**Crystals with the zinc-blende structure, calculated longitudinal speed of sound, lattice parameter a, shear modulus and Poisson's ratio**

Listed below are 8 crystals with the zinc-blende structure with their longitudinal speed of sound, lattice parameter a, shear modulus and Poisson's ratio, as computed with PET-OMat-S+D3(BJ) in UPET.

```json
[
  {"crystal": "CsF", "longitudinal speed of sound (km/s)": 2.30, "a (Å)": 6.59, "shear modulus (GPa)": 2.02, "Poisson's ratio": 0.44},
  {"crystal": "CdTe", "longitudinal speed of sound (km/s)": 2.96, "a (Å)": 6.53, "shear modulus (GPa)": 9.62, "Poisson's ratio": 0.38},
  {"crystal": "CdSe", "longitudinal speed of sound (km/s)": 3.53, "a (Å)": 6.12, "shear modulus (GPa)": 14.43, "Poisson's ratio": 0.37},
  {"crystal": "MgS", "longitudinal speed of sound (km/s)": 6.33, "a (Å)": 5.63, "shear modulus (GPa)": 18.37, "Poisson's ratio": 0.36},
  {"crystal": "HgTe", "longitudinal speed of sound (km/s)": 2.84, "a (Å)": 6.55, "shear modulus (GPa)": 15.99, "Poisson's ratio": 0.33},
  {"crystal": "AlSb", "longitudinal speed of sound (km/s)": 4.64, "a (Å)": 6.15, "shear modulus (GPa)": 28.20, "Poisson's ratio": 0.28},
  {"crystal": "AlP", "longitudinal speed of sound (km/s)": 7.99, "a (Å)": 5.45, "shear modulus (GPa)": 47.66, "Poisson's ratio": 0.27},
  {"crystal": "GaSb", "longitudinal speed of sound (km/s)": 4.03, "a (Å)": 6.13, "shear modulus (GPa)": 30.75, "Poisson's ratio": 0.24}
]
```

Crystals with a higher shear modulus generally have a lower Poisson's ratio. Although MgS has a higher shear modulus than HgTe (18.37 GPa and 15.99 GPa), its Poisson's ratio of 0.36 is higher than the 0.33 of HgTe. CsF has the highest Poisson's ratio in the table, 0.44. The lowest value, 0.24, belongs to GaSb.